For 14 crystals that contain oxygen, the mean nearest-neighbour distance, density and band gap given below were calculated with AM05, using VASP. Values of the mean atomic mass were not calculated but follow from the composition stated in the formula.

```json
[
  {"crystal": "Ca2SiO4", "structure": "I4/mmm", "mean nearest-neighbour distance (Å)": 1.9379, "mean atomic mass (u)": 24.6, "density (g/cm³)": 3.866, "band gap (eV)": 4.35},
  {"crystal": "TiO2", "structure": "P4_2/mnm", "mean nearest-neighbour distance (Å)": 1.9455, "mean atomic mass (u)": 26.6, "density (g/cm³)": 4.250, "band gap (eV)": 1.81},
  {"crystal": "Na2TiMoO6", "structure": "P4/mmm", "mean nearest-neighbour distance (Å)": 2.0327, "mean atomic mass (u)": 28.6, "density (g/cm³)": 4.136, "band gap (eV)": 0.00},
  {"crystal": "Sc2CO", "structure": "P-6m2", "mean nearest-neighbour distance (Å)": 2.1790, "mean atomic mass (u)": 29.5, "density (g/cm³)": 3.551, "band gap (eV)": 0.00},
  {"crystal": "MgZnO2", "structure": "P3m1", "mean nearest-neighbour distance (Å)": 1.9762, "mean atomic mass (u)": 30.4, "density (g/cm³)": 4.239, "band gap (eV)": 1.80},
  {"crystal": "ZrSiO4", "structure": "F-43m", "mean nearest-neighbour distance (Å)": 1.6825, "mean atomic mass (u)": 30.6, "density (g/cm³)": 2.165, "band gap (eV)": 5.20},
  {"crystal": "Sr2ZrTiO6", "structure": "I4/m", "mean nearest-neighbour distance (Å)": 2.1029, "mean atomic mass (u)": 41.0, "density (g/cm³)": 5.316, "band gap (eV)": 2.65},
  {"crystal": "Ga2CO", "structure": "P3m1", "mean nearest-neighbour distance (Å)": 1.9664, "mean atomic mass (u)": 41.9, "density (g/cm³)": 5.635, "band gap (eV)": 0.00},
  {"crystal": "ZrTiO2", "structure": "P321", "mean nearest-neighbour distance (Å)": 2.0911, "mean atomic mass (u)": 42.8, "density (g/cm³)": 6.214, "band gap (eV)": 0.00},
  {"crystal": "Zr2HfTiO8", "structure": "P-1", "mean nearest-neighbour distance (Å)": 2.0127, "mean atomic mass (u)": 44.7, "density (g/cm³)": 6.166, "band gap (eV)": 2.46},
  {"crystal": "BaO2", "structure": "Pnma", "mean nearest-neighbour distance (Å)": 1.8002, "mean atomic mass (u)": 56.4, "density (g/cm³)": 5.719, "band gap (eV)": 3.58},
  {"crystal": "WO3", "structure": "P2_1/c", "mean nearest-neighbour distance (Å)": 1.8029, "mean atomic mass (u)": 58.0, "density (g/cm³)": 6.939, "band gap (eV)": 1.31},
  {"crystal": "La3AlO", "structure": "Pm-3m", "mean nearest-neighbour distance (Å)": 2.6923, "mean atomic mass (u)": 91.9, "density (g/cm³)": 6.208, "band gap (eV)": 0.00},
  {"crystal": "La2Y2O", "structure": "P4/mmm", "mean nearest-neighbour distance (Å)": 2.6509, "mean atomic mass (u)": 94.3, "density (g/cm³)": 6.316, "band gap (eV)": 0.00}
]
```

Crystals with a larger band gap generally have a smaller mean nearest-neighbour distance. Contrary to this tendency, the mean nearest-neighbour distance of Sr2ZrTiO6 (2.1029 Å) is larger than that of Ga2CO (1.9664 Å), even though the band gap of Sr2ZrTiO6 (2.65 eV) is larger than that of Ga2CO (0.00 eV). The tendency is also not followed by Zr2HfTiO8 relative to WO3: with a larger band gap (2.46 eV as opposed to 1.31 eV), Zr2HfTiO8 has a larger mean nearest-neighbour distance (2.0127 Å as opposed to 1.8029 Å).